### Computed band gap and volume per atom of crystals of three elements

The table holds calculated band gap and volume per atom. It covers 10 crystals of three elements. The method is r2SCAN, and the program is VASP. Mean atomic masses were not calculated by the method. They are taken from the formula.

```
crystal                band gap (eV)  volume per atom (Å³)  mean atomic mass (u)
Ta5Pt3Si8 (Pm)                 0.000                15.079                   107
Ga3Sb2N (Cc)                   0.000                21.468                    78
TaNb2Ge6 (C222)                0.000                16.098                    89
W2GeSn3 (Cm)                   0.000                18.445                   133
TaIrSi (half-Heusler)          1.022                17.302                   134
Ge2PN3 (P2_1)                  1.111                12.219                    36
NaIrS2 (P-3m1)                 1.411                17.955                    70
NbInO4 (Cmmm)                  2.503                12.388                    45
Na3AsS4 (I-42m)                2.717                26.698                    34
La2WO6 (P2_12_12_1)            3.743                14.869                    62
```

For the 3 crystals that contain tantalum, the band gap averages 0.341 eV. For all others it averages 1.641 eV. The band gaps mostly run against the mean atomic masses. A crystal with a higher mean atomic mass usually has a smaller band gap.

Compare TaIrSi with Ga3Sb2N. The mean atomic mass of TaIrSi, 134 u, is higher than the 78 u of Ga3Sb2N. The band gap of TaIrSi, 1.022 eV, is larger than the 0.000 eV of Ga3Sb2N. This goes against the tendency. La2WO6 and Ge2PN3 are a further exception. La2WO6 has the higher mean atomic mass, at 62 u against 36 u. Its band gap is still larger, at 3.743 eV against 1.111 eV.